## Crystals of space group R-3m: elastic constant C44, effective hole mass and maximum zone-centre phonon frequency without LO shift

Each row gives one of 13 crystals of space group R-3m. The columns hold the elastic constant C44, effective hole mass and maximum zone-centre phonon frequency without LO shift, as calculated with PBEsol in SIESTA 5.4.2.

```
crystal	C44 (GPa)	hole mass (mₑ)	max. phonon at Γ, no LO shift (cm⁻¹)
ScInN2	86.95	0.406	573.11
LiAlO2	69.37	1.737	724.61
CdSnF4	33.64	3.123	332.18
LiSbTe2	27.13	0.581	224.87
Li4BrCl3	24.62	0.840	415.76
RbLuTe2	22.49	0.281	147.32
ZrSn3S8	22.29	0.811	325.54
Ca2PBr	21.40	0.666	262.94
Ba2PI	19.56	1.201	212.86
KNaI2	11.90	0.886	160.22
RbICl2	7.68	1.216	255.82
GaCuS2	1.47	0.598	429.87
NaN3	1.14	2.173	2144.67
```

Knowing the effective hole mass of a crystal in this table says little about its elastic constant C44. The highest elastic constant C44 here is 86.95 GPa, for ScInN2. The lowest is 1.14 GPa, for NaN3.